I ran LDA calculations in VASP 6.6.1 for 10 crystals that contain palladium. The table gives their maximum atomic spin moment, degree of spin polarisation near the Fermi level and density of states near the Fermi level. I took structures that had already been relaxed with PBE.

| crystal | structure | max. spin moment of an atom (μB) | degree of spin polarisation (%) | DOS within 0.2 eV of the Fermi level (states/eV per atom) |
|---|---|---|---|---|
| NiCuAgPd | Cm | 0.2 | 37.12 | 0.929 |
| NiAgAuPd | Cm | 0.4 | 51.78 | 1.005 |
| Ni3Pd | Cu3Au type | 0.7 | 76.53 | 1.806 |
| Ni5Pd3 | I4/mmm | 0.8 | 74.96 | 1.787 |
| CoNi2Pd | P4/mmm | 1.7 | 65.94 | 1.253 |
| FeCoNiPd | P4mm | 2.7 | 65.27 | 1.051 |
| FeCoPd2 | Pmmm | 2.9 | 72.43 | 1.128 |
| InFePd6 | P4/mmm | 3.2 | 16.60 | 0.805 |
| FeAgPd6 | P4/mmm | 3.2 | 26.09 | 1.082 |
| MnCoNiPd | Pmm2 | 3.3 | 37.94 | 1.060 |

- The density of states near the Fermi level of Ni3Pd is the highest here, 1.806 states/eV per atom. The density of states near the Fermi level of InFePd6 is the lowest, 0.805 states/eV per atom.
- Crystals with a higher degree of spin polarisation near the Fermi level mostly have a higher density of states near the Fermi level as well. It is a tendency, not a strict rule.
- NiAgAuPd is one case that doesn't fit. Its degree of spin polarisation near the Fermi level of 51.78 % is higher than the 26.09 % of FeAgPd6. Its density of states near the Fermi level of 1.005 states/eV per atom is lower than the 1.082 states/eV per atom of FeAgPd6.